For 8 crystals of three elements, formation energy and maximum atomic spin moment were calculated with PBEsol using Quantum ESPRESSO. The results are given below. Mean atomic mass is given for reference and is fixed by the formula of each crystal.

```
crystal  structure  formation energy (eV/atom)  max. spin moment of an atom (μB)  mean atomic mass (u)
Fe2CoPt      P-6m2                        0.04                              2.73                 91.43
CrMoSb4       P2/m                        0.14                              2.55                105.83
MnCoP         Pnma                       -0.71                              2.51                 48.28
MnCuS2        R-3m                       -0.42                              1.90                 45.65
GaFe3P       Pm-3m                        0.21                              1.81                 53.65
CrPO5         P4/n                       -2.01                              0.74                 23.28
ZrTiCu2       P4mm                       -0.08                              0.64                 66.55
ZnCo3C       Pm-3m                       -0.04                              0.35                 50.84
```

Formation energy and mean atomic mass tend to move together here. Crystals with a higher formation energy mostly show a higher mean atomic mass. Compared with Fe2CoPt, GaFe3P has a higher formation energy (0.21 eV/atom against 0.04 eV/atom) but a lower mean atomic mass (53.65 u against 91.43 u), contrary to the tendency. The 3 crystals that contain phosphorus have a mean formation energy of -0.84 eV/atom. For the others the mean is -0.07 eV/atom.